Below are effective electron mass and minimum optical phonon frequency of 6 crystals that contain germanium. All values were calculated with PW91 in VASP.

```
crystal,structure,electron mass (mₑ),min. optical phonon at Γ (cm⁻¹)
MgGeN2,R-3m,0.40,202.22
HfPtGe,half-Heusler,0.25,163.63
Si3Ge,P3m1,0.28,86.99
TiNiGe,half-Heusler,0.92,233.54
Si7Ge8Sn,P-4m2,0.31,43.58
ZrGeO4,P-4m2,0.25,-47.05
```

A larger effective electron mass is mostly found in crystals whose minimum optical phonon frequency is higher. An exception: HfPtGe has a higher minimum optical phonon frequency than Si7Ge8Sn (163.63 cm⁻¹ against 43.58 cm⁻¹), while its effective electron mass is smaller (0.25 mₑ against 0.31 mₑ). Of all crystals here, TiNiGe has the highest minimum optical phonon frequency and ZrGeO4 the lowest. Where the table shows a negative frequency, the mode is imaginary. The structure in this form is then not stable.